# Density and volume per atom of crystals of two elements

Below are density and volume per atom of 9 crystals of two elements. None of the values is measured. They were computed in the unnamed plane-wave code with PBE. The formula determines the mean atomic mass. No calculation was involved.

```
crystal             density (g/cm³)  mean atomic mass (u)  volume per atom (Å³)
GeBr5 (P4/mmm)                 3.38                    79                  38.7
InS (Pnnm)                     4.68                    73                  26.1
Ta3Br (Cu3Au type)            13.77                   156                  18.8
B3As4 (P6_3/m)                 4.64                    47                  17.0
Ga2S (P4/mmm)                  3.31                    57                  28.7
KAs3 (Cu3Au type)              4.94                    66                  22.2
BiH (Pmma)                     7.77                   105                  22.4
K2F (P6/mmm)                   1.48                    32                  36.5
YAs2 (rutile)                  4.21                    80                  31.4
```

The volume per atom and the density tend to move in opposite directions. Crystals with a larger volume per atom mostly have a lower density. BiH and B3As4 form an exception. BiH has a larger volume per atom (22.4 Å³ against 17.0 Å³). Its density is higher all the same (7.77 g/cm³ against 4.64 g/cm³). BiH has the larger volume per atom. It is still the denser of the two. Its atoms are heavier on average: 105 u against 47 u for B3As4. Density is mean atomic mass over volume per atom. The heavier atoms therefore account for the difference. For volume per atom, GeBr5 leads with 38.7 Å³. B3As4 comes last with 17.0 Å³.